Overview of Poisson's ratio, bulk modulus and elastic constant C44 in crystals that contain tungsten

Below are the Poisson's ratio, bulk modulus and elastic constant C44 of 10 crystals that contain tungsten. All values come from LDA calculations run in Quantum ESPRESSO.

```
crystal      structure  Poisson's ratio  bulk modulus (GPa)  C44 (GPa)
WN             WC type           0.3034               426.3     138.85
CrWMo2N4         P-3m1           0.2497               400.8     243.10
PtWMo2          P4/mmm           0.3121               314.2     201.81
AlRu2W         Heusler           0.4029               293.1     129.39
Ta2PtW          P4/mmm           0.3567               278.6     114.63
WP             WC type           0.2533               267.9     197.38
RuWSi     half-Heusler           0.3448               252.5     110.06
Ti2PtW          P4/mmm           0.3266               231.1      86.15
WO3             P6/mmm           0.2454               194.8      59.48
Zn4WO7           F-43m           0.4057               174.2      55.69
```

CrWMo2N4 shows the highest elastic constant C44 in the table (243.10 GPa). The lowest elastic constant C44 belongs to Zn4WO7 (55.69 GPa). There is a positive tendency: where the elastic constant C44 is higher, the bulk modulus is usually higher. One exception is PtWMo2 compared with WN. Its elastic constant C44 of 201.81 GPa exceeds the 138.85 GPa of WN, while its bulk modulus of 314.2 GPa is lower than the 426.3 GPa of WN. A further case concerns WP and AlRu2W. Here WP has the higher elastic constant C44, 197.38 GPa against 129.39 GPa for AlRu2W, and its bulk modulus (267.9 GPa) is still lower than that of AlRu2W (293.1 GPa).